**Results on Poisson's ratio and transverse speed of sound for crystals of space group Amm2**

So far, 18 crystals of space group Amm2 have been calculated with PET-OMAD-S in UPET, and their Poisson's ratio and transverse speed of sound are listed in the table.

```
crystal       Poisson's ratio  transverse speed of sound (km/s)
Zr2TiTaSi8              0.227                             3.988
BaBC7                   0.231                             4.989
Ti3Ta3Si4               0.233                             3.577
TaNb4CN4                0.243                             4.365
Nb3B2C                  0.269                             4.117
Al2Ga2Sb3P              0.281                             2.490
Sr2CaV2O7               0.281                             4.039
Al3GaSb3P               0.283                             2.578
Ca2SnSb                 0.286                             2.078
GaIn3Sb3As              0.292                             1.935
Ta2Ru3MoSi3             0.303                             3.188
Mo3B2C                  0.303                             3.923
La2Al4Cu3Ag3            0.305                             2.428
Zn4TeSe2S               0.308                             2.252
Nb3Cu2TeS6              0.311                             2.583
Lu3InPt3Sn2             0.329                             1.822
Ta3WMo2                 0.364                             2.064
Zn3Ag5                  0.379                             1.716
```

Among these crystals, Zn3Ag5 has the highest Poisson's ratio (0.379) and Zr2TiTaSi8 the lowest (0.227). Looking across the table, transverse speed of sound tends to fall as Poisson's ratio rises, although the trend is not strict. For Mo3B2C and Al2Ga2Sb3P, things go the other way: Mo3B2C leads in Poisson's ratio with 0.303 against 0.281, but its transverse speed of sound is higher, at 3.923 km/s compared with 2.490 km/s. For the rest of the table the mean Poisson's ratio is 0.298, whereas the 3 crystals that contain silicon average 0.254.